## Calculated minimum optical phonon frequency and mean nearest-neighbour distance of crystals that contain sulfur

Here we turn to 9 crystals that contain sulfur, whose minimum optical phonon frequency and mean nearest-neighbour distance were calculated with PET-OMAD-S+D3(BJ). All calculations were made in UPET, and the table below sets out the results.

| crystal | structure | min. optical phonon at Γ (cm⁻¹) | mean nearest-neighbour distance (Å) |
|---|---|---|---|
| Al2SeS | P-3m1 | 30.2 | 2.367 |
| WMo3S8 | Pmm2 | 38.0 | 2.380 |
| WMoS4 | P-6m2 | 37.2 | 2.384 |
| Mo2SeS3 | P3m1 | 37.9 | 2.400 |
| W2TeS3 | Pmn2_1 | 30.6 | 2.440 |
| Mg5TeS4 | R3m | 31.8 | 2.449 |
| CaAl2S4 | spinel | 119.5 | 2.454 |
| Mo2TeSe2S | P3m1 | 33.2 | 2.498 |
| Mo4Te5S3 | Pm | 30.0 | 2.511 |

The highest minimum optical phonon frequency in the table belongs to CaAl2S4 (119.5 cm⁻¹), the lowest to Mo4Te5S3 (30.0 cm⁻¹). The mean nearest-neighbour distance and the minimum optical phonon frequency do not appear to be related in any clear way for these crystals. The mean nearest-neighbour distance of Mg5TeS4 (2.449 Å) is close to that of CaAl2S4 (2.454 Å). Their minimum optical phonon frequency, however, differs clearly, 31.8 cm⁻¹ against 119.5 cm⁻¹.